### The effective electron masses of crystals that contain gallium

Using LDA in GPAW, I worked out the effective electron masses for 11 crystals that contain gallium, and these calculated values make up the table below. Before these calculations, the structures were relaxed using a different method, r2SCAN. The mean atomic mass is fixed by the formula, so it is not one of the calculated results.

| crystal | structure | mean atomic mass (u) | electron mass (mₑ) |
|---|---|---|---|
| Ga3Ru | P4_2/mnm | 77.56 | 0.66 |
| AlGaInBP4 | Pm | 43.28 | 0.50 |
| Lu3GaO6 | R3 | 69.06 | 0.36 |
| Al4Ga2As3P3 | Pm | 47.09 | 0.34 |
| AlGa3O6 | R3 | 33.21 | 0.28 |
| Sc2GaInSe6 | R3 | 74.83 | 0.21 |
| Al3Ga3SbAs3P2 | Cm | 58.22 | 0.17 |
| Mg2GaCuSe4 | I-42m | 62.22 | 0.11 |
| Al2Ga4As3P3 | P3m1 | 54.21 | 0.11 |
| Al2GaCd3As3Se3 | Cm | 76.88 | 0.05 |
| Ga5As3P2 | Imm2 | 63.53 | 0.05 |

With nearly equal mean atomic mass, 77.56 u for Ga3Ru and 76.88 u for Al2GaCd3As3Se3, the two crystals still have a clearly different effective electron mass, 0.66 mₑ and 0.05 mₑ. For these crystals, the mean atomic mass and the effective electron mass seem to vary independently of each other.